**Crystals that contain sulfur: band gaps**

This table gives band gaps for 12 crystals that contain sulfur. Calculations done in VASP at the MGGAC level. Crystal structures: relaxed with HSE06 first. The values here were calculated on those. Mean atomic mass was taken from the chemical formula. No calculation involved.

```json
[
  {"crystal": "MgSn2SeS2 (I4/mmm)", "band gap (eV)": 0.760, "mean atomic mass (u)": 67},
  {"crystal": "Al2GaAg3S6 (P31m)", "band gap (eV)": 2.346, "mean atomic mass (u)": 53},
  {"crystal": "MgAg2GeSe2S2 (Fmm2)", "band gap (eV)": 1.400, "mean atomic mass (u)": 67},
  {"crystal": "CdAg2SiSe2S2 (C2)", "band gap (eV)": 1.608, "mean atomic mass (u)": 72},
  {"crystal": "GaCuS2 (I-42d)", "band gap (eV)": 1.651, "mean atomic mass (u)": 49},
  {"crystal": "ZnGeS3 (R-3)", "band gap (eV)": 2.038, "mean atomic mass (u)": 47},
  {"crystal": "MgZn3Cd2S6 (P31m)", "band gap (eV)": 2.914, "mean atomic mass (u)": 53},
  {"crystal": "ZnAg2GeSe2S2 (Fmm2)", "band gap (eV)": 1.040, "mean atomic mass (u)": 72},
  {"crystal": "MgPb2SeS2 (I4/mmm)", "band gap (eV)": 1.632, "mean atomic mass (u)": 97},
  {"crystal": "Ag2HgGeSe2S2 (Fmm2)", "band gap (eV)": 0.779, "mean atomic mass (u)": 89},
  {"crystal": "AlGa2Ag3S6 (P31m)", "band gap (eV)": 1.947, "mean atomic mass (u)": 57},
  {"crystal": "AlAgS2 (P3m1)", "band gap (eV)": 2.791, "mean atomic mass (u)": 50}
]
```

As mean atomic mass goes up, band gap mostly goes down. A few rows do not fit. Compare MgPb2SeS2 and MgSn2SeS2. MgPb2SeS2 has the higher mean atomic mass, 97 u against 67 u. But its band gap is larger, 1.632 eV against 0.760 eV. For band gap, MgZn3Cd2S6 is at the top with 2.914 eV and MgSn2SeS2 at the bottom with 0.760 eV. 6 crystals contain selenium. Their mean band gap is 1.203 eV. The others average 2.281 eV.